Calculations with GLLB-SC in GPAW gave the band gap and effective electron mass shown here. The table contains 12 crystals of four elements. These calculations start from structures relaxed with r2SCAN. No calculation was needed for the mean atomic mass. The formula determines it.

```
crystal              band gap (eV)  mean atomic mass (u)  electron mass (mₑ)
Mg2Cd3Hg3Te8 (P222)          1.113                125.53                0.08
B4SbAsP2 (Pmm2)              1.028                 37.73                0.31
NaSn2BiO6 (P4mm)             3.544                 56.54                0.33
MgPbSeS (Pmm2)               1.720                 85.63                0.49
Ba2TiSnO6 (Fm-3m)            5.086                 53.72                0.52
Ba2TlPCl2 (P-6m2)            2.003                 96.82                0.56
SrCaTi2O6 (P4/mmm)           3.955                 31.94                0.74
BaCaTi2O6 (P4/mmm)           3.866                 36.91                0.75
BaHf2SnO6 (Pmm2)             5.146                 70.90                0.87
Ba3MgNb2O9 (P-3m1)           5.233                 51.07                0.93
ZrTi2GeO8 (Cm)               4.729                 32.30                1.54
Ta3NbN4O4 (Cm)               3.723                 62.98                1.83
```

The largest value of the band gap is 5.233 eV, for Ba3MgNb2O9. The smallest is 1.028 eV, for B4SbAsP2. Crystals with a larger band gap mostly have a larger effective electron mass as well. This is a tendency, and exceptions occur. Ba2TiSnO6 and Ta3NbN4O4 go against this tendency. Ba2TiSnO6 has the larger band gap of the two (5.086 eV against 3.723 eV). Yet its effective electron mass is smaller (0.52 mₑ against 1.83 mₑ).